**Table of maximum atomic spin moment, change in volume per atom and maximum gap near the Fermi level for point defects in crystals that contain silicon**

The table below lists the maximum atomic spin moment, change in volume per atom and maximum gap near the Fermi level of 10 point defects in crystals that contain silicon, all calculated with r2SCAN in VASP.

| crystal | crystal structure | defect | max. spin moment of an atom (μB) | change in volume (%) | max. gap near the Fermi level (eV) |
|---|---|---|---|---|---|
| Si5SnC6 | P31m | Fe-doped, cell of 36 atoms | 3.3 | 0.8 | 0.8 |
| MgSiN2 | Pna2_1 | V-doped, cell of 32 atoms | 1.0 | 1.8 | 2.1 |
| SnSiO4 | Cmmm | 12.5% N | 0.6 | 1.8 | 1.9 |
| Si2GeN4 | Pm | 6.25% C | 0.4 | 1.4 | 1.7 |
| TiSi2GeO8 | Immm | P-doped, cell of 36 atoms | 0.4 | 5.3 | 0.2 |
| Zn4Si3GeN8 | P1 | C-doped, cell of 32 atoms | 0.3 | 0.9 | 2.2 |
| SiC | Cm | Sb-doped, cell of 32 atoms | 0.2 | 2.6 | 1.1 |
| SiS2 | I-42d | Au-doped, cell of 24 atoms | 0.1 | 2.5 | 2.4 |
| SiGe5N8 | I-4 | Ga-doped, cell of 28 atoms | 0.1 | 0.8 | 2.5 |
| Mg2SiSnO6 | R3 | In-doped, cell of 40 atoms | 0.1 | 4.7 | 3.9 |

Among the 3 crystals that contain tin, the maximum atomic spin moment averages 1.3 μB, while the other crystals average 0.4 μB. There is a tendency for a larger maximum gap near the Fermi level to go with a smaller maximum atomic spin moment. It is a tendency, not a strict rule. Compare V-doped MgSiN2 with Sb-doped SiC: the maximum gap near the Fermi level is 2.1 eV for V-doped MgSiN2 and 1.1 eV for Sb-doped SiC, so V-doped MgSiN2 has the larger maximum gap near the Fermi level. Even so, its maximum atomic spin moment of 1.0 μB is larger than the 0.2 μB of Sb-doped SiC.